### Computed volume per atom and net spin moment per atom for crystals that contain manganese

For 18 crystals that contain manganese, the volume per atom and net spin moment per atom were calculated with PBE+U using VASP, and the results are collected below. The mean atomic mass is not a calculated result but follows from the chemical formula.

| crystal | structure | mean atomic mass (u) | volume per atom (Å³) | net moment per atom (μB) |
|---|---|---|---|---|
| Mn5Cr3O12 | R-3 | 31 | 10.3 | 1.45 |
| Sr2MnFe2O6 | C2/m | 40 | 14.2 | 1.18 |
| CsMnO2 | Cmce | 55 | 21.0 | 1.00 |
| KMn4F13 | I-4 | 28 | 13.0 | 0.89 |
| Rb2Mn4O9 | P4_2/m | 36 | 16.5 | 0.80 |
| Mn2Rh2Bi2O9 | Pbam | 59 | 13.9 | 0.66 |
| La2Mn3Ag2O10 | I4/mmm | 48 | 12.2 | 0.53 |
| CsLaMnO4 | P4/nmm | 56 | 16.4 | 0.43 |
| Rb2Li3MnO4 | Ibam | 31 | 14.5 | 0.40 |
| Li2MnCu2O4 | Cmcm | 29 | 10.8 | 0.33 |
| Mn5CuF12 | Cmmm | 31 | 13.3 | 0.22 |
| MnCdS2 | Cm | 58 | 24.6 | 0.00 |
| RbMnPdF5 | Imma | 43 | 17.1 | 0.00 |
| Cs6Mn2O5 | P4_2/mnm | 76 | 27.7 | 0.00 |
| LuMnO3 | P6_3cm | 56 | 12.2 | 0.00 |
| V4MnCoO8 | I-4 | 32 | 11.4 | 0.00 |
| KNaMn2F6 | P2_1/m | 29 | 14.4 | 0.00 |
| Sr2MnF6 | Cmce | 38 | 14.6 | 0.00 |

Within these crystals, the volume per atom gives little guide to the net spin moment per atom. Sr2MnFe2O6 and KNaMn2F6 nearly match in volume per atom (14.2 Å³, 14.4 Å³) but not in net spin moment per atom (1.18 μB, 0.00 μB).

The calculations say nothing about whether every one of these crystals can be made. Some are purely hypothetical.